## Band gap and electron affinity for a set of films that contain nitrogen

We calculate the band gap and electron affinity of 9 films that contain nitrogen with MS2, using VASP, and collect the values in the table below. Before these calculations, the crystal structures are relaxed with PBE.

```
crystal         crystal structure                    film  band gap (eV)  electron affinity (eV)
Si2N2O(010)                Cmc2_1                  11.1 Å          3.405                     3.3
BN(110)                         –   9 Å, B at the surface          2.773                     4.1
AlN(10-10)               wurtzite                   8.1 Å          2.738                     3.0
Si3N4(0001)                P6_3/m                   5.9 Å          2.546                     3.7
Ge2N2O(010)                Cmc2_1                  11.7 Å          1.951                     4.8
Si2GeN4(010)               P2_1/m                   7.5 Å          1.111                     4.8
Sc2AlN3(10-10)              P-3m1                  13.4 Å          1.018                     2.9
InN(11-20)               wurtzite                   7.1 Å          0.574                     4.8
Al2B5N7(110)                    –  9 Å, Al at the surface          0.428                     2.5
```

The table shows no clear relation between the electron affinity and the band gap. Splitting the table, we find a mean electron affinity of 2.8 eV for the 3 crystals that contain aluminium and of 4.2 eV for the rest.